Crystals that contain aluminium: mean nearest-neighbour distance, formation energy and density

Listed: mean nearest-neighbour distance, formation energy and density of 16 crystals that contain aluminium, computed with PBE in Quantum ESPRESSO 7.5. The mean atomic mass is given by the chemical formula alone and was not calculated.

| crystal | structure | mean atomic mass (u) | mean nearest-neighbour distance (Å) | formation energy (eV/atom) | density (g/cm³) |
|---|---|---|---|---|---|
| TaAl4W | Imma | 78.79 | 2.706 | -0.08 | 8.314 |
| Zr2Al | I4/mcm | 69.81 | 2.851 | -0.33 | 5.513 |
| AlIn3P4 | Cm | 61.92 | 2.476 | -0.33 | 4.137 |
| Al2CuAg | R3m | 56.34 | 2.659 | -0.03 | 6.014 |
| AlInP2 | P-4m2 | 50.94 | 2.443 | -0.42 | 3.604 |
| V2AlCu | P3m1 | 48.10 | 2.638 | 0.04 | 5.856 |
| AlInS3 | R3c | 47.60 | 2.445 | -0.76 | 3.965 |
| TiNbAl4Cu2 | P-4m2 | 46.97 | 2.684 | -0.21 | 5.144 |
| Al2GaAsN2 | P3m1 | 37.77 | 2.025 | -0.42 | 4.296 |
| Al2GaInN4 | I-4 | 36.82 | 1.950 | -0.75 | 5.050 |
| AlSbO4 | P6_3mc | 35.46 | 1.767 | -1.78 | 2.441 |
| Al2InN3 | I4/mmm | 35.13 | 2.032 | -0.48 | 5.718 |
| Al3InN4 | P-43m | 31.47 | 1.954 | -0.95 | 4.412 |
| Al2CO | P-6m2 | 20.49 | 2.007 | -1.20 | 3.175 |
| AlH3O3 | P2_12_12_1 | 11.14 | 1.134 | -1.73 | 2.678 |
| AlH3 | R-3c | 7.50 | 1.724 | -0.01 | 1.443 |

The mean nearest-neighbour distance ranges from 1.134 Å for AlH3O3 to 2.851 Å for Zr2Al. A larger mean nearest-neighbour distance mostly goes with a higher mean atomic mass here. The trend is not followed by TiNbAl4Cu2 and AlIn3P4. The mean nearest-neighbour distance of TiNbAl4Cu2 is larger (2.684 Å, against 2.476 Å for AlIn3P4), while the mean atomic mass of TiNbAl4Cu2, at 46.97 u, is lower than the 61.92 u of AlIn3P4. A close match in mean nearest-neighbour distance is found for TaAl4W and TiNbAl4Cu2, at 2.706 Å and 2.684 Å. In mean atomic mass they are clearly apart, at 78.79 u and 46.97 u. Calculations like these leave open whether all of the crystals can be made. Some of them are only known on paper.